Calculated mean nearest-neighbour distance and band gap of crystals of space group Fdd2

Listed here are 7 crystals of space group Fdd2 together with their mean nearest-neighbour distance and band gap, which were computed with PBEsol using VASP 6.6.1.

```
crystal,mean nearest-neighbour distance (Å),band gap (eV)
ZrP2S6,2.084,2.02
Ca2Pd2Ge,2.696,0.00
Ta2Te2O9,1.893,2.75
Sr3As4,2.763,0.52
TiP2S6,2.067,1.39
HfP2S6,2.082,2.29
NiCu,2.452,0.00
```

The band gap and the mean nearest-neighbour distance tend to move in opposite directions: where the band gap is larger, the mean nearest-neighbour distance is mostly smaller. Sr3As4 and NiCu go against this: Sr3As4 has the larger band gap of the two (0.52 eV against 0.00 eV), yet its mean nearest-neighbour distance is larger (2.763 Å against 2.452 Å).